### Crystals that contain potassium: minimum direct gap and mean nearest-neighbour distance

We calculated the minimum direct gap and mean nearest-neighbour distance of 17 crystals that contain potassium with WC, using SIESTA 5.4.2. The results are collected in the table.

| crystal | structure | minimum direct gap (eV) | mean nearest-neighbour distance (Å) |
|---|---|---|---|
| Rb2KScF6 | Fm-3m | 6.636 | 2.29 |
| RbKCa2F6 | Fm-3m | 6.509 | 2.39 |
| Rb2KInF6 | Fm-3m | 5.387 | 2.36 |
| KCl | rock salt | 5.291 | 3.12 |
| CsKICl | P4/mmm | 4.222 | 3.43 |
| KNbO3 | C2/m | 3.623 | 2.09 |
| KH | rock salt | 3.283 | 2.81 |
| K2BaGeO4 | I-4 | 3.025 | 2.12 |
| KNO2 | Cm | 2.510 | 1.66 |
| K2Te | antifluorite | 2.375 | 3.52 |
| KBiF6 | P4_2/mcm | 2.356 | 2.12 |
| KTlO | C2/m | 1.664 | 2.47 |
| K2TaNbO6 | Fm-3m | 1.658 | 2.16 |
| K2S3 | Cmc2_1 | 1.262 | 2.53 |
| K2PtC2 | P-3m1 | 0.957 | 2.11 |
| K2CuAuO4 | Amm2 | 0.872 | 2.07 |
| K4ZnBi2 | C222_1 | 0.445 | 3.16 |

No clear trend linked the minimum direct gap to the mean nearest-neighbour distance in this set of crystals.